Calculations with PBEsol in the unnamed code give the effective hole mass, Poisson's ratio, Debye temperature and band gap listed below for 9 crystals of space group C2/m.

| crystal | hole mass (mₑ) | Poisson's ratio | elastic Debye temperature (K) | band gap (eV) |
|---|---|---|---|---|
| Ca2Mg4Te5S | 0.3 | 0.2533 | 282 | 1.06 |
| Ga2HgSe2 | 0.2 | 0.2768 | 147 | 1.01 |
| Na2Ag7P3 | 0.6 | 0.3417 | 162 | 0.67 |
| Sc2Se3 | 0.6 | 0.2917 | 283 | 0.64 |
| Sc4AlGaN6 | 0.4 | 0.2299 | 825 | 0.63 |
| YAlN2 | 0.5 | 0.2245 | 631 | 0.62 |
| Ca3ZrHf2N6 | 0.4 | 0.1943 | 619 | 0.37 |
| Na7Ag2P3 | 1.1 | 0.3230 | 201 | 0.37 |
| Ca3Zr2HfN6 | 0.4 | 0.1963 | 660 | 0.37 |

The table shows a tendency for the Debye temperature to be lower in crystals whose Poisson's ratio is higher. An exception is found in Sc4AlGaN6 and Ca3ZrHf2N6: although the Poisson's ratio of Sc4AlGaN6 is higher (0.2299 against 0.1943), its Debye temperature is higher than that of Ca3ZrHf2N6 (825 K against 619 K). A further exception is Na7Ag2P3. Its Poisson's ratio of 0.3230 is higher than the 0.2768 of Ga2HgSe2, yet its Debye temperature, 201 K, is higher than that of Ga2HgSe2 (147 K). For the 4 crystals that contain nitrogen, the Poisson's ratio averages 0.2112. The other crystals average 0.2973. Among these crystals, the Poisson's ratio of Na2Ag7P3 is the highest, at 0.3417. That of Ca3ZrHf2N6 is the lowest, at 0.1943. The band gaps from PBEsol are, in general, underestimates of the measured values.